LAMMPS 22 Jul 2025 calculations with rigid-ion Morse give the surface energy and mean nearest-neighbour distance listed here for 16 films with (100) faces.

| crystal | crystal structure | film | surface energy (J/m²) | mean nearest-neighbour distance (Å) |
|---|---|---|---|---|
| Li2GeO3(100) | Cmc2_1 | 4.8 Å | 0.7 | 1.7720 |
| MgSiO3(100) | C2/m | 18.8 Å | 0.9 | 1.6958 |
| Sr2TiO4(100) | I4/mmm | 3.9 Å | 1.0 | 2.0881 |
| MgZnO2(100) | Pmn2_1 | 6.6 Å | 1.3 | 1.9328 |
| MgZn2O3(100) | Cmc2_1 | 9.7 Å | 1.3 | 1.9397 |
| Sc2O3(100) | C2/m | 5.6 Å | 1.5 | 2.0803 |
| ZrTiO4(100) | C2/m | 5.1 Å | 1.6 | 1.9639 |
| BaCaZr2O6(100) | Imm2 | 5.8 Å | 1.8 | 2.1348 |
| ZrGeO4(100) | I-4m2 | 5.8 Å | 1.8 | 1.8523 |
| SiO2(100) | I4_1/amd | 3.5 Å | 1.9 | 1.6972 |
| SiGeO4(100) | Cmmm | 15.2 Å | 2.0 | 1.7877 |
| SnSiO4(100) | Pmn2_1 | 4.5 Å | 2.1 | 1.7011 |
| GeSnO4(100) | Cmmm | 9.8 Å | 2.2 | 1.8860 |
| SnO2(100) | P4_2/mnm | 7.2 Å | 2.2 | 1.9899 |
| ZrO2(100) | Pca2_1 | 10.5 Å | 2.4 | 2.0570 |
| GeO2(100) | Pbcn | 6.5 Å | 2.8 | 1.7870 |

The mean nearest-neighbour distance is largest for BaCaZr2O6(100), at 2.1348 Å, and smallest for MgSiO3(100), at 1.6958 Å. The surface energy does not follow the mean nearest-neighbour distance in any clear way here. For MgSiO3(100) and SiO2(100) the mean nearest-neighbour distance is close, 1.6958 Å and 1.6972 Å, while the surface energy is clearly apart, 0.9 J/m² and 1.9 J/m².